Worked example: electron affinity, ionisation energy and band gap of films that contain antimony

The electron affinity, ionisation energy and band gap of 7 films that contain antimony were calculated with HSE06 in VASP, and the results are collected in the following table. Before these calculations, the structures were relaxed with LDA, a different method.

```
crystal,crystal structure,film,electron affinity (eV),ionisation energy (eV),band gap (eV)
IrSbS(100),Pmn2_1,3.8 Å,4.45,5.100,0.6
B2SbAs(11-20),R3m,7.0 Å,4.41,5.417,1.0
Al2SbAs(11-20),R3m,14.6 Å,4.26,5.331,1.1
GaInSb2(100),Pmn2_1,6.6 Å,4.20,5.271,1.1
AlSb(110),zinc blende,19.5 Å,4.02,5.265,1.2
Ga3SbP2(11-20),P3m1,7.9 Å,3.86,5.332,1.5
GaSb(110),zinc blende,17.1 Å,3.71,4.831,1.1
```

The band gap ranges from 0.6 eV for IrSbS(100) up to 1.5 eV for Ga3SbP2(11-20). If we order the crystals by electron affinity, the band gap mostly decreases along the list, so a larger electron affinity tends to come with a smaller band gap.

One exception is AlSb(110) compared with GaSb(110). Its electron affinity of 4.02 eV exceeds the 3.71 eV of GaSb(110), while its band gap of 1.2 eV is larger than the 1.1 eV of GaSb(110). For the 3 crystals that contain gallium, the band gap averages 1.2 eV, whereas the remaining crystals have a mean of 1.0 eV.